Band gaps computed for crystals of space group C2

Values of band gaps for 9 crystals of space group C2 follow. They were calculated with LDA in GPAW 26.7.0. All calculations used structures relaxed earlier with PBEsol. Mean atomic masses follow from the formulas, not from the calculations.

| crystal | band gap (eV) | mean atomic mass (u) |
|---|---|---|
| CdHgSnSe2S2 | 0.7 | 93.4 |
| AlGa3Ag4Te4Se4 | 0.3 | 93.4 |
| Al3GaAg4Te4Se4 | 0.6 | 88.0 |
| BiSbS3 | 0.7 | 85.4 |
| AgAsO2 | 2.2 | 53.7 |
| Li2Ga2TeS3 | 2.4 | 47.1 |
| GeSnO4 | 2.4 | 42.6 |
| LuYSi2O7 | 4.7 | 39.3 |
| Al3BiO6 | 3.5 | 38.6 |

LuYSi2O7 has the largest band gap (4.7 eV), AlGa3Ag4Te4Se4 the smallest band gap (0.3 eV). A higher mean atomic mass tends to go with a smaller band gap, with some exceptions.

CdHgSnSe2S2 is an exception: its mean atomic mass is higher than that of Al3GaAg4Te4Se4 (93.4 u against 88.0 u), yet its band gap is larger (0.7 eV against 0.6 eV). Averaged over the 4 crystals that contain oxygen, the band gap is 3.2 eV. Over the others it is 0.9 eV.